Below are maximum atomic spin moment and outward shift of the neighbours of 17 point defects in crystals that contain nickel, all computed with PBE in VASP.

| crystal | crystal structure | defect | max. spin moment of an atom (μB) | mean outward shift of neighbours (Å) |
|---|---|---|---|---|
| Al3CoNi2 | Cmmm | Ni vacancy, cell of 23 atoms | 0.288 | -0.067 |
| FeNi6Pt | P4/mmm | Ni-on-Pt antisite, cell of 32 atoms | 2.909 | -0.045 |
| Ti2MnNiO6 | R3 | Ni-on-Mn antisite, cell of 40 atoms | 4.225 | -0.030 |
| Ni2Pd | CdI2 type | Ni vacancy, cell of 26 atoms | 0.805 | -0.017 |
| Ni6SiGe | P4/mmm | Ge vacancy, cell of 31 atoms | 0.179 | -0.017 |
| In2Ni3S2 | R-3m | Ni-on-In antisite (6-fold site), cell of 28 atoms | 0.899 | -0.013 |
| CoNiCu4 | R-3m | Ni-on-Co antisite, cell of 24 atoms | 1.637 | -0.009 |
| FeNiN | P4/mmm | Fe-on-Ni antisite, cell of 24 atoms | 2.189 | 0.005 |
| V6Ni16Si7 | Fm-3m | Ni-on-Si antisite (site 2 of 2), cell of 29 atoms | 0.777 | 0.017 |
| MnNi | CsCl type | Ni-on-Mn antisite, cell of 32 atoms | 3.535 | 0.023 |
| Fe2NiPdSb12 | P-1 | Ni-on-Fe antisite (site 1 of 2), cell of 32 atoms | 0.026 | 0.044 |
| Ba2NiMoO6 | Fm-3m | Ba vacancy, cell of 29 atoms | 1.598 | 0.046 |
| Cs2MnNiI6 | P-3m1 | Cs vacancy, cell of 29 atoms | 4.147 | 0.047 |
| VNiSi | half-Heusler | Ni-on-Si antisite, cell of 24 atoms | 1.044 | 0.098 |
| NiCO3 | R-3c | Ni vacancy, cell of 29 atoms | 1.582 | 0.154 |
| InNi2SbO6 | R3 | Sb vacancy, cell of 39 atoms | 1.495 | 0.234 |
| K2NiF4 | I4/mmm | Ni vacancy, cell of 27 atoms | 1.347 | 0.276 |

No clear link between outward shift of the neighbours and maximum atomic spin moment appears here. The largest outward shift of the neighbours belongs to the Ni vacancy in K2NiF4 (0.276 Å), the smallest to the Ni vacancy in Al3CoNi2 (-0.067 Å).